Using AM05 in SIESTA, we calculated the distance to the site's neighbours, substitution energy and change in volume per atom of 9 point defects in crystals that contain oxygen, and the results are collected in the table below.

| crystal | crystal structure | defect | mean distance to neighbours (Å) | substitution energy (eV) | change in volume (%) |
|---|---|---|---|---|---|
| Cu2O | Pn-3m | N-doped, cell of 24 atoms | 1.79 | 2.12 | -0.76 |
| Sr2CuO4 | I4/mmm | N-doped, cell of 35 atoms | 1.83 | 4.16 | 0.88 |
| Ba3Nb2O8 | R-3m | Hf-doped, cell of 26 atoms | 1.93 | 1.71 | 1.00 |
| WO3 | P4/ncc | Ta-doped, cell of 32 atoms | 1.98 | -0.64 | 3.65 |
| RhBO3 | R-3c | Pt-doped, cell of 40 atoms | 2.06 | 2.04 | 1.28 |
| ZnO | zinc blende | Pt-doped, cell of 32 atoms | 2.16 | 5.62 | 1.47 |
| ZnBeO2 | I-42d | Bi-doped, cell of 32 atoms | 2.25 | 4.84 | 5.42 |
| LiAg3O2 | Ibam | Cd-doped, cell of 24 atoms | 2.25 | 2.30 | 4.67 |
| BaNbO3 | P6_3/mmc | Cs-doped, cell of 30 atoms | 2.98 | 2.09 | 1.46 |

Of all the crystals here, Cs-doped BaNbO3 has the largest distance to the site's neighbours, at 2.98 Å, and N-doped Cu2O the smallest distance to the site's neighbours, at 1.79 Å. Where the change in volume per atom is larger, the distance to the site's neighbours is usually larger as well. One pair that breaks the pattern is Ta-doped WO3 and Cs-doped BaNbO3. Although Ta-doped WO3 has a larger change in volume per atom (3.65 %, compared with 1.46 % for Cs-doped BaNbO3), its distance to the site's neighbours is smaller (1.98 Å, compared with 2.98 Å). Pt-doped ZnO and Cs-doped BaNbO3 have almost the same change in volume per atom, 1.47 % and 1.46 %, yet their distance to the site's neighbours differs clearly: 2.16 Å against 2.98 Å.